Films with (001) faces and their mean nearest-neighbour distance and minimum direct gap

Listed below are 13 films with (001) faces together with their mean nearest-neighbour distance and minimum direct gap. These values were obtained from calculations with PBE performed in GPAW 26.7.0.

| crystal | crystal structure | film | mean nearest-neighbour distance (Å) | minimum direct gap (eV) |
|---|---|---|---|---|
| PtSnSe(001) | P2_13 | 9.5 Å | 2.523 | 0.51 |
| CdSnO3(001) | Pnma | 8.3 Å | 2.107 | 0.73 |
| KNa2AuO2(001) | Pnnm | 5.9 Å | 2.233 | 0.96 |
| TiCu4S4(001) | I-42m | 5.3 Å | 2.222 | 1.16 |
| BiVO4(001) | I4_1/a | 8.8 Å | 1.841 | 1.96 |
| MgTi2O5(001) | Cmcm | 10.1 Å | 1.855 | 2.58 |
| CsGaS2(001) | C2/c | 8.3 Å | 2.580 | 2.59 |
| ZnP2O6(001) | C2/c | 4.7 Å | 1.576 | 2.73 |
| ZrHfO4(001) | P2_1 | 15.8 Å | 2.064 | 2.91 |
| ZrO2(001) | I4_1/amd | 16.2 Å | 2.078 | 3.21 |
| KI(001) | – | 11 Å, K at the surface | 3.558 | 3.93 |
| Rb2K3F5(001) | – | 14 Å, Rb at the surface | 2.708 | 4.81 |
| LiCl(001) | rock salt | 7.7 Å | 2.516 | 5.86 |

The mean nearest-neighbour distance did not follow the minimum direct gap in any recognizable way among these crystals. Of the crystals in the table, LiCl(001) had the largest minimum direct gap, at 5.86 eV, and PtSnSe(001) the smallest, at 0.51 eV.